## Results for crystals of space group Amm2: volume per atom, density and lattice parameter c

The table below lists the volume per atom, density and lattice parameter c of 6 crystals of space group Amm2, which I calculated with mBEEF in VASP. The column with the mean atomic mass is determined by the formula of each crystal rather than by the calculations.

```
crystal    volume per atom (Å³)  mean atomic mass (u)  density (g/cm³)  c (Å)
PtRu2W                   14.146                 145.3           17.052   7.72
Hf3Nb3B4                 13.244                  85.7           10.750   8.89
Zr2TiTaN2                14.246                  73.2            8.534   7.05
Zr2HfTiN2                14.770                  72.8            8.185   7.23
Zr2TiMoN2                13.901                  59.0            7.053   6.92
Zr2TiNbN2                14.323                  58.5            6.787   7.09
```

The lattice parameter c ranges from 6.92 Å for Zr2TiMoN2 to 8.89 Å for Hf3Nb3B4. In general, the lattice parameter c is larger where the density is higher, though not in every case. For PtRu2W and Hf3Nb3B4, the trend is reversed: PtRu2W has the higher density of the two (17.052 g/cm³ and 10.750 g/cm³), but the lattice parameter c of PtRu2W (7.72 Å) is smaller than that of Hf3Nb3B4 (8.89 Å).

These calculations do not show whether all of these crystals can be made. Some of them exist only on paper.